The table lists the minimum direct gap and volume per atom of 11 crystals of three elements, calculated with PBEsol in GPAW.

```
crystal    structure  minimum direct gap (eV)  volume per atom (Å³)
ZnCd3Se4          Pm                     0.60                26.498
Hf2SeN2        P-3m1                     1.76                14.745
HfSnO4      P2_12_12                     3.08                12.012
Sn2P2O7       P2_1/c                     3.32                15.225
Sc2CS            R3m                     0.70                19.363
Al4As3P         Pmm2                     1.30                22.324
Na3LiS4         P3m1                     1.14                20.341
Ta2Pt3Se8       Pbam                     0.53                22.298
Cd3TeSe2      Cmc2_1                     0.23                29.852
Bi2TeO6          R-3                     2.79                15.370
Sc5In2N7        C2/m                     0.83                11.524
```

Across the table, the minimum direct gap generally falls as the volume per atom rises. Bi2TeO6 and Sc5In2N7 run against this tendency: Bi2TeO6 has the larger volume per atom (15.370 Å³ against 11.524 Å³), yet its minimum direct gap is larger (2.79 eV against 0.83 eV).